Computed formation energy and density of states near the Fermi level of crystals that contain tellurium

This table collects calculated values of formation energy and density of states near the Fermi level for 14 crystals that contain tellurium. The calculations used rev-vdW-DF2 as implemented in Quantum ESPRESSO. The column of mean atomic masses is taken from the formulas rather than computed.

```json
[
  {"crystal": "ZnSiTe3", "structure": "R3m", "mean atomic mass (u)": 95, "formation energy (eV/atom)": -0.0209, "DOS within 0.2 eV of the Fermi level (states/eV per atom)": 0.49},
  {"crystal": "ReWTe2Se2", "structure": "P3m1", "mean atomic mass (u)": 131, "formation energy (eV/atom)": -0.0644, "DOS within 0.2 eV of the Fermi level (states/eV per atom)": 0.60},
  {"crystal": "MoSnTe4", "structure": "P2/m", "mean atomic mass (u)": 121, "formation energy (eV/atom)": -0.0765, "DOS within 0.2 eV of the Fermi level (states/eV per atom)": 0.65},
  {"crystal": "ReMoTe2Se2", "structure": "P-6m2", "mean atomic mass (u)": 116, "formation energy (eV/atom)": -0.1408, "DOS within 0.2 eV of the Fermi level (states/eV per atom)": 0.48},
  {"crystal": "TiWTe4", "structure": "Cm", "mean atomic mass (u)": 124, "formation energy (eV/atom)": -0.2710, "DOS within 0.2 eV of the Fermi level (states/eV per atom)": 0.63},
  {"crystal": "HfWTe4", "structure": "P3m1", "mean atomic mass (u)": 145, "formation energy (eV/atom)": -0.2867, "DOS within 0.2 eV of the Fermi level (states/eV per atom)": 0.34},
  {"crystal": "Ga2TeSe2", "structure": "R3m", "mean atomic mass (u)": 85, "formation energy (eV/atom)": -0.3218, "DOS within 0.2 eV of the Fermi level (states/eV per atom)": 0.31},
  {"crystal": "NbPtTe2S2", "structure": "P2/m", "mean atomic mass (u)": 101, "formation energy (eV/atom)": -0.4743, "DOS within 0.2 eV of the Fermi level (states/eV per atom)": 0.54},
  {"crystal": "TaMoTe3S", "structure": "P3m1", "mean atomic mass (u)": 115, "formation energy (eV/atom)": -0.4900, "DOS within 0.2 eV of the Fermi level (states/eV per atom)": 0.61},
  {"crystal": "NbMoTe2Se2", "structure": "P3m1", "mean atomic mass (u)": 100, "formation energy (eV/atom)": -0.5228, "DOS within 0.2 eV of the Fermi level (states/eV per atom)": 0.57},
  {"crystal": "HfTaTe4", "structure": "P2/m", "mean atomic mass (u)": 145, "formation energy (eV/atom)": -0.5620, "DOS within 0.2 eV of the Fermi level (states/eV per atom)": 0.50},
  {"crystal": "TaNbTe2Se2", "structure": "P-6m2", "mean atomic mass (u)": 114, "formation energy (eV/atom)": -0.5908, "DOS within 0.2 eV of the Fermi level (states/eV per atom)": 1.06},
  {"crystal": "ZrMoTe2Se2", "structure": "Pm", "mean atomic mass (u)": 100, "formation energy (eV/atom)": -0.6486, "DOS within 0.2 eV of the Fermi level (states/eV per atom)": 0.55},
  {"crystal": "TiWTeS3", "structure": "P3m1", "mean atomic mass (u)": 76, "formation energy (eV/atom)": -0.9233, "DOS within 0.2 eV of the Fermi level (states/eV per atom)": 0.60}
]
```

The formation energy does not follow the density of states near the Fermi level in any evident way. TaMoTe3S and TiWTeS3 match closely in density of states near the Fermi level, at 0.61 states/eV per atom and 0.60 states/eV per atom respectively. Their formation energies, -0.4900 eV/atom and -0.9233 eV/atom, do not.